Calculated density of states near the Fermi level and work function for films with (010) faces that contain vanadium

This memo covers 9 films with (010) faces that contain vanadium. For each one the table gives the density of states near the Fermi level and work function, calculated with PBE in VASP.

| crystal | crystal structure | film | DOS within 0.2 eV of the Fermi level (states/eV per atom) | work function (eV) |
|---|---|---|---|---|
| VSn2(010) | Fddd | 4.7 Å | 0.963 | 4.07 |
| ZrVW2Si4(010) | – | 10 Å, V at the surface | 0.949 | 4.21 |
| TiVSi4(010) | P2_1/m | 3.6 Å | 0.561 | 4.42 |
| Nb2VSn(010) | Ama2 | 7.3 Å | 1.145 | 4.44 |
| VWSi2Ge2(010) | Cmmm | 4.0 Å | 1.250 | 4.46 |
| NbV(010) | – | 14 Å, V at the surface | 1.448 | 4.46 |
| TiNb3V2(010) | – | 14 Å, Ti at the surface | 1.548 | 4.55 |
| Nb5V2Mn3(010) | – | 11 Å, V at the surface | 1.117 | 4.62 |
| TiV3O8(010) | Immm | 9.7 Å | 0.303 | 5.63 |

Knowing the density of states near the Fermi level of a crystal in this set tells me little about its work function. I split the table into the 4 crystals that contain niobium and the remainder. The mean density of states near the Fermi level is 1.315 states/eV per atom in the first group and 0.805 states/eV per atom in the second.